**Films that contain germanium compared by electron affinity, band gap and ionisation energy**

We calculated the electron affinity, band gap and ionisation energy of 16 films that contain germanium with LDA in SIESTA, and the results are listed below. The crystal structures had been relaxed beforehand with PBEsol.

| crystal | crystal structure | film | electron affinity (eV) | band gap (eV) | ionisation energy (eV) |
|---|---|---|---|---|---|
| Ge3F(111) | – | 10 Å, H-capped, F at the surface | 7.043 | 0.188 | 7.2 |
| Ge3Cl(111) | – | 10 Å, H-capped, Cl at the surface | 5.678 | 0.267 | 5.9 |
| GeSnTe2(110) | P4/mmm | 6.1 Å | 3.809 | 0.336 | 4.1 |
| AuGe2SbTe5(11-20) | P3m1 | 4.2 Å | 4.166 | 0.379 | 4.5 |
| Ge3H(111) | – | 10 Å, H-capped, H at the surface | 4.069 | 0.472 | 4.5 |
| Si3GeC2(100) | Imm2 | 9.4 Å | 4.878 | 0.525 | 5.4 |
| SiGe(001) | Pmma | 22.2 Å, H-capped | 3.908 | 0.657 | 4.6 |
| SiGeO4(001) | P-42_1m | 16.7 Å | 5.642 | 0.840 | 6.5 |
| Si2GeN4(010) | P2_1/m | 7.4 Å | 5.038 | 0.959 | 6.0 |
| Si3Ge2Sn(100) | Imm2 | 6.0 Å, H-capped | 3.527 | 1.064 | 4.6 |
| Si2Ge(11-20) | P-3m1 | 7.8 Å, H-capped | 3.561 | 1.145 | 4.7 |
| ZnGeN2(100) | Pna2_1 | 8.2 Å | 4.480 | 1.177 | 5.7 |
| GeO2(101) | rutile | 9.7 Å | 6.207 | 1.307 | 7.5 |
| SiGe3(100) | P-4m2 | 5.9 Å, H-capped | 3.234 | 1.455 | 4.7 |
| GeC(10-10) | wurtzite | 14.0 Å, H-capped | 1.881 | 2.511 | 4.4 |
| HfGeO4(001) | I4_1/a | 10.4 Å | 4.086 | 3.688 | 7.8 |

No crystal here goes above the ionisation energy of HfGeO4(001), which is 7.8 eV, or below that of GeSnTe2(110), which is 4.1 eV. If you sort the crystals by ionisation energy, the electron affinity generally climbs along with it, if not at every single step. HfGeO4(001) goes against this: its ionisation energy is higher than that of Ge3Cl(111) (7.8 eV against 5.9 eV), yet its electron affinity is smaller (4.086 eV against 5.678 eV). If we split the table, the 3 crystals that contain oxygen come to a mean ionisation energy of 7.3 eV, against 5.1 eV for all others.